### Calculated effective hole mass and transverse speed of sound of crystals of space group C2/m

Each row of the table corresponds to one of 14 crystals of space group C2/m and gives its effective hole mass and transverse speed of sound. The values were calculated with PBEsol using VASP 6.6.1.

\begin{tabular}{lrr}
\hline
crystal & hole mass (mₑ) & transverse speed of sound (km/s) \\
\hline
Y2Si2O7 & 2.51 & 3.842 \\
K4AgAuAs2 & 1.57 & 1.633 \\
Ca2CdC3N6 & 1.08 & 2.546 \\
KHgTe & 0.73 & 1.078 \\
ScGa2In3N6 & 0.60 & 3.730 \\
Ca6As2PI3 & 0.58 & 2.400 \\
Na3Sc2InS6 & 0.50 & 3.196 \\
AlIn4N5 & 0.50 & 3.799 \\
Y2ScGaN4 & 0.48 & 3.954 \\
Sc3GaN4 & 0.45 & 5.138 \\
Y3ScGa2N6 & 0.45 & 3.363 \\
Ca2Mg4Te3S3 & 0.39 & 2.641 \\
K2LaLuTe4 & 0.37 & 1.805 \\
In2IBr & 0.23 & 1.332 \\
\hline
\end{tabular}

The transverse speed of sound ranges from 1.078 km/s for KHgTe up to 5.138 km/s for Sc3GaN4. No clear trend connects the effective hole mass with the transverse speed of sound here.